### Lattice parameter a and band gap computed for crystals with the spinel structure

Below are the lattice parameter a and band gap of 8 crystals with the spinel structure. The calculations used revTPSS as implemented in VASP.

```
crystal,a (Å),band gap (eV)
La2CdS4,11.75,1.202
Y2CdS4,11.26,1.230
In2CdS4,10.95,1.358
Sc2CdS4,10.79,1.061
Ga2FeO4,8.43,0.000
Mn2FeO4,8.42,0.000
Cr2FeO4,8.37,0.000
FeNi2O4,8.20,0.000
```

The lattice parameter a and the band gap tend to rise together: a larger lattice parameter a usually comes with a larger band gap. La2CdS4 and In2CdS4 go against this tendency. La2CdS4 has the larger lattice parameter a (11.75 Å against 10.95 Å), yet its band gap is smaller: 1.202 eV against 1.358 eV. Down the group, the band gap changes direction along the way: Sc2CdS4 1.061 eV, Y2CdS4 1.230 eV, La2CdS4 1.202 eV. Averaged over the 4 crystals that contain sulfur, the band gap is 1.213 eV. For the rest it is 0.000 eV.